### Computed formation energy, transverse speed of sound and elastic constant C11 of crystals that contain tungsten

PBEsol calculations in Quantum ESPRESSO gave the formation energy, transverse speed of sound and elastic constant C11 listed here for 8 crystals that contain tungsten.

| crystal | structure | formation energy (eV/atom) | transverse speed of sound (km/s) | C11 (GPa) |
|---|---|---|---|---|
| NbV2W | Heusler | −0.0142 | 1.961 | 329.37 |
| TiW2 | CdI2 type | −0.0833 | 2.450 | 358.28 |
| V2WMo | Heusler | −0.1038 | 2.512 | 410.37 |
| ZrW2 | cubic Laves | −0.1366 | 2.539 | 333.60 |
| WSiAs | P4/nmm | −0.1376 | 2.860 | 243.11 |
| Ba2NiWO6 | Fm-3m | −2.3639 | 3.093 | 234.45 |
| WSi2 | P6_222 | −0.3782 | 3.988 | 456.92 |
| WO3 | P6/mmm | −2.1641 | 4.273 | 390.07 |

The transverse speed of sound and the elastic constant C11 did not follow each other in any clear way here. Of the crystals listed, WSi2 had the highest elastic constant C11, 456.92 GPa, and Ba2NiWO6 the lowest elastic constant C11, 234.45 GPa.